**How crystals with the Heusler structure compare in lattice parameter a, shear modulus and elastic constant C11**

Calculations with PBEsol in CP2K supply the lattice parameter a, shear modulus and elastic constant C11 of 11 crystals with the Heusler structure, which the following table sets side by side.

```
crystal   a (Å)  shear modulus (GPa)  C11 (GPa)
AgAuPb2  7.2574                 8.46       73.2
Li2TiAl  6.1625                46.93       91.0
LiPd2Ge  6.0296                24.82      138.7
Ni2AuSn  6.1535                33.13      176.1
ZnNi2Ge  5.7652                33.18      176.2
AlRu2W   6.0736                56.89      296.8
AlFe2W   5.7940                84.00      306.1
AlRu2Mo  6.0626                95.62      355.1
LiRu2W   5.9848                97.84      372.7
VAlFe2   5.6525               147.94      439.2
V2FeMo   5.8830               117.47      476.1
```

Crystals with a larger lattice parameter a mostly have a lower elastic constant C11. Compare AlRu2Mo with ZnNi2Ge. The lattice parameter a is larger for AlRu2Mo, 6.0626 Å against 5.7652 Å, and still the elastic constant C11 of AlRu2Mo is higher: 355.1 GPa against 176.2 GPa. AlRu2W likewise defies the tendency when set against LiPd2Ge. Its lattice parameter a reaches 6.0736 Å, while LiPd2Ge stops at 6.0296 Å. Yet the elastic constant C11 of AlRu2W, 296.8 GPa, is higher than that of LiPd2Ge, 138.7 GPa. Compare LiPd2Ge and LiRu2W: almost equal in lattice parameter a (6.0296 Å and 5.9848 Å), they part ways in elastic constant C11 (138.7 GPa and 372.7 GPa). On average, the lattice parameter a comes to 5.7765 Å for the 3 crystals that contain iron and to 6.1861 Å for the rest. The lattice parameter a ranges from 5.6525 Å for VAlFe2 up to 7.2574 Å for AgAuPb2.